The table below lists the distance to the site's neighbours and change in volume per atom of 9 manganese-doped crystals, calculated with r2SCAN+rVV10 in the unnamed code.

```
crystal      crystal structure                      defect  mean distance to neighbours (Å)  change in volume (%)
ZrO2                    P2_1/c  Mn-doped, cell of 24 atoms                           2.0931                 -1.85
NbC                  rock salt  Mn-doped, cell of 32 atoms                           2.1935                 -0.76
Cu2ZnSnS4                I-42m  Mn-doped, cell of 32 atoms                           2.3187                 -1.48
CuAgHgSnS4                 I-4  Mn-doped, cell of 64 atoms                           2.3912                  1.00
SrYCuSe3                  Cmcm  Mn-doped, cell of 36 atoms                           2.5000                  0.56
Ga5Ni                   I4/mcm  Mn-doped, cell of 24 atoms                           2.5211                  0.51
InSe                       R3m  Mn-doped, cell of 28 atoms                           2.5621                 -1.08
ZnTe               zinc blende  Mn-doped, cell of 32 atoms                           2.6993                  0.66
In3CuAs2Te2              P-4m2  Mn-doped, cell of 32 atoms                           2.7058                  2.14
```

Of the crystals in the table, Mn-doped In3CuAs2Te2 has the largest distance to the site's neighbours (2.7058 Å) and Mn-doped ZrO2 the smallest (2.0931 Å). A larger change in volume per atom generally goes together with a larger distance to the site's neighbours in this table. The tendency does not hold for Mn-doped CuAgHgSnS4 and Mn-doped InSe. Although the change in volume per atom of Mn-doped CuAgHgSnS4 is larger (1.00 %, compared with -1.08 %), its distance to the site's neighbours of 2.3912 Å is smaller than the 2.5621 Å of Mn-doped InSe.